The table lists the surface energy and ionisation energy of 15 films with (001) faces that contain oxygen, which we calculate with r2SCAN in VASP.

```
crystal      crystal structure    film  surface energy (J/m²)  ionisation energy (eV)
LaLuO3(001)             P2_1/m  13.3 Å                  1.847                   4.167
Rh2WO6(001)           P4_2/mnm   9.0 Å                  1.622                   4.317
CdO(001)             rock salt  21.2 Å                  0.764                   5.011
NaSbO2(001)               C2/c   4.4 Å                  0.403                   5.115
BaGeO3(001)         P2_12_12_1  12.8 Å                  0.419                   5.421
PbO2(001)               rutile   8.5 Å                  1.374                   6.763
HfTiO4(001)               C2/m  19.6 Å                  0.680                   7.005
Ga2O3(001)                C2/m   5.6 Å                  0.954                   7.063
LaNbO4(001)             I4_1/a   8.8 Å                  0.807                   7.139
SrWO4(001)              I4_1/a   5.9 Å                  0.522                   7.384
HfO2(001)               P2_1/c  10.5 Å                  1.755                   7.511
LuVO4(001)              I4_1/a   5.5 Å                  0.833                   7.781
SiO2(001)               rutile   5.3 Å                  1.038                   8.261
SiGeO4(001)                 C2  12.7 Å                  1.388                   8.357
GeO2(001)               rutile   5.8 Å                  1.396                   8.536
```

LaLuO3(001) shows the highest surface energy in the table (1.847 J/m²), while NaSbO2(001) shows the lowest (0.403 J/m²). We find no clear link between the ionisation energy and the surface energy in this set. The ionisation energy barely separates SrWO4(001) (7.384 eV) from HfO2(001) (7.511 eV), yet their surface energy differs clearly, at 0.522 J/m² and 1.755 J/m².